For 6 crystals that contain silicon, we compute the effective hole mass and minimum direct gap with EV93, using VASP 6.6.1, and collect the results in the table below. Before these calculations, we relax the crystal structures with r2SCAN. The mean atomic mass does not come from the calculations. It follows directly from the chemical formula.

<table>
<tr><th>crystal</th><th>hole mass (mₑ)</th><th>minimum direct gap (eV)</th><th>mean atomic mass (u)</th></tr>
<tr><td>CaLa2SiO6 (R-3)</td><td>1.577</td><td>4.1</td><td>44.20</td></tr>
<tr><td>Ti2SiGeO8 (I-4m2)</td><td>2.103</td><td>2.8</td><td>27.04</td></tr>
<tr><td>SiGeSn2O8 (I-4m2)</td><td>2.878</td><td>2.1</td><td>38.84</td></tr>
<tr><td>HfSiC2 (P6_3mc)</td><td>0.505</td><td>1.3</td><td>57.65</td></tr>
<tr><td>TiSiC2 (P6_3mc)</td><td>0.732</td><td>1.1</td><td>24.99</td></tr>
<tr><td>ZrSiC2 (P6_3mc)</td><td>0.286</td><td>0.9</td><td>35.83</td></tr>
</table>

The effective hole mass ranges from 0.286 mₑ for ZrSiC2 up to 2.878 mₑ for SiGeSn2O8. As a rule, the table shows a larger minimum direct gap for crystals whose effective hole mass is larger. Compared with CaLa2SiO6, SiGeSn2O8 goes against the trend. It has a larger effective hole mass, 2.878 mₑ instead of 1.577 mₑ, and still its minimum direct gap of 2.1 eV is smaller than the 4.1 eV of CaLa2SiO6.